# Computed distance to the site's neighbours, change in volume per atom and maximum gap near the Fermi level for antimony-doped crystals

The table lists 7 antimony-doped crystals with their distance to the site's neighbours, change in volume per atom and maximum gap near the Fermi level. All values were calculated with r2SCAN in the unnamed code.

```
crystal,crystal structure,defect,mean distance to neighbours (Å),change in volume (%),max. gap near the Fermi level (eV)
Cs2SiF6,Fm-3m,"Sb-doped, cell of 36 atoms",2.0374,2.948,3.9
Bi2SeO2,I4/mmm,"Sb-doped, cell of 45 atoms",2.1101,0.412,1.0
ZrO2,Pca2_1,"Sb-doped, cell of 48 atoms",2.2182,0.634,2.0
Ga2Se3,I4_1md,"Sb-doped, cell of 40 atoms",2.6270,1.372,1.4
Mg2Cd3Te3Se2,Cm,"Sb-doped, cell of 30 atoms",2.7759,-0.181,1.2
PbS,rock salt,"Sb-doped, cell of 32 atoms",2.9195,0.289,0.7
BaTe,rock salt,"Sb-doped, cell of 32 atoms",3.5473,0.110,1.5
```

At the top of the range in distance to the site's neighbours is Sb-doped BaTe, with 3.5473 Å. At the bottom is Sb-doped Cs2SiF6, with 2.0374 Å. Crystals with a larger distance to the site's neighbours mostly have a smaller change in volume per atom. Sb-doped Ga2Se3 and Sb-doped Bi2SeO2 break the tendency. With 2.6270 Å, Sb-doped Ga2Se3 has a larger distance to the site's neighbours than Sb-doped Bi2SeO2, which has 2.1101 Å. Yet the change in volume per atom of Sb-doped Ga2Se3, 1.372 %, is larger than that of Sb-doped Bi2SeO2, 0.412 %.